The table lists the lattice parameter b, lattice parameter a and density of 8 crystals of space group Fmmm that contain selenium, calculated with PBE in GPAW.

| crystal | b (Å) | a (Å) | density (g/cm³) |
|---|---|---|---|
| GaInTeSe | 11.744 | 6.633 | 5.57 |
| Cs2Ni3Se4 | 10.667 | 6.255 | 4.91 |
| Ga2TeSe | 11.330 | 6.564 | 5.41 |
| Hg2TeSe | 9.079 | 7.470 | 8.83 |
| GaAgTeSe | 10.101 | 6.458 | 6.42 |
| GaTlTeSe | 11.831 | 6.741 | 6.63 |
| Cs2Pd3Se4 | 11.281 | 6.647 | 5.34 |
| Al2TeSe | 11.337 | 6.398 | 4.13 |

The largest lattice parameter a in the table belongs to Hg2TeSe, the smallest lattice parameter a to Cs2Ni3Se4. A higher density is, for the most part, accompanied by a larger lattice parameter a. Compare GaAgTeSe and Cs2Pd3Se4: the first has the higher density, 6.42 g/cm³ against 5.34 g/cm³, but its lattice parameter a is smaller, 6.458 Å against 6.647 Å. PBE usually gives volumes slightly larger than measured, and hence densities slightly too low.